Calculated formation energy and minimum direct gap for crystals of three elements

The table lists the formation energy and minimum direct gap of 13 crystals of three elements, calculated with PBEsol in GPAW. We take the mean atomic mass from the formula. It is not a calculation result.

| crystal | structure | formation energy (eV/atom) | minimum direct gap (eV) | mean atomic mass (u) |
|---|---|---|---|---|
| TiCO4 | P6_3mc | -2.01 | 3.56 | 20.6 |
| Ca2GeO4 | P-3m1 | -2.44 | 3.63 | 31.0 |
| K2MgCl4 | I4/mmm | -1.99 | 5.12 | 34.9 |
| MoTeO6 | P4/mbm | -1.39 | 0.30 | 39.9 |
| CdTiO3 | R-3c | -2.29 | 2.12 | 41.7 |
| Al4As3P | Cm | -0.46 | 1.69 | 45.5 |
| Ce2ZrO6 | P-3m1 | -3.47 | 1.90 | 51.9 |
| Si3Pb3N8 | Pm | 0.07 | 0.21 | 58.4 |
| In2CdS4 | spinel | -0.65 | 1.33 | 67.2 |
| Mg5Cd3Se8 | P222 | -0.97 | 1.66 | 68.2 |
| Cd5SeS4 | Cm | -0.62 | 0.81 | 76.9 |
| WPb2O5 | C2/m | -1.72 | 3.06 | 84.8 |
| BaLiSb | P6_3/mmc | -0.96 | 0.74 | 88.7 |

In general, where the minimum direct gap is larger, the formation energy is lower. Compare Al4As3P and MoTeO6. The minimum direct gap of Al4As3P is larger, 1.69 eV against 0.30 eV, yet its formation energy of -0.46 eV/atom is higher than the -1.39 eV/atom of MoTeO6.